# Results for crystals that contain antimony: mean nearest-neighbour distance and density

For 13 crystals that contain antimony, the mean nearest-neighbour distance and density were computed with the unnamed plane-wave code using PBEsol. The values are collected in the table below.

\begin{tabular}{lrrr}
\hline
crystal & structure & mean nearest-neighbour distance (Å) & density (g/cm³) \\
\hline
PtSnSb & Pmn2\_1 & 2.654 & 10.4 \\
Bi4SbIO4 & C2/m & 2.495 & 9.4 \\
BiSbO4 & P-4m2 & 2.173 & 8.6 \\
BaMoSb2 & I4/mmm & 2.978 & 7.1 \\
GeBiSbSe4 & I-4m2 & 2.797 & 6.5 \\
CsWSbO6 & Imma & 2.050 & 6.5 \\
AlSbO3 & cubic perovskite & 2.014 & 6.3 \\
SrCd2Sb2 & P-3m1 & 2.958 & 6.2 \\
In2SbAs & R3m & 2.697 & 5.6 \\
Sc2Sb & P4/nmm & 2.924 & 5.2 \\
BaSb & P-6m2 & 3.245 & 5.2 \\
Al5InSbN5 & P3m1 & 1.987 & 4.6 \\
Al3SbAs2 & I-4m2 & 2.505 & 3.9 \\
\hline
\end{tabular}

Of the crystals listed, PtSnSb has the highest density, at 10.4 g/cm³, and Al3SbAs2 the lowest, at 3.9 g/cm³. Ordering the crystals by mean nearest-neighbour distance does not bring any clear order into their values of density.

Between PtSnSb and In2SbAs, the mean nearest-neighbour distance hardly differs (2.654 Å compared with 2.697 Å), while the density differs markedly (10.4 g/cm³ compared with 5.6 g/cm³). Averaged over the 3 crystals that contain aluminium, the density is 4.9 g/cm³, whereas the others average 7.1 g/cm³.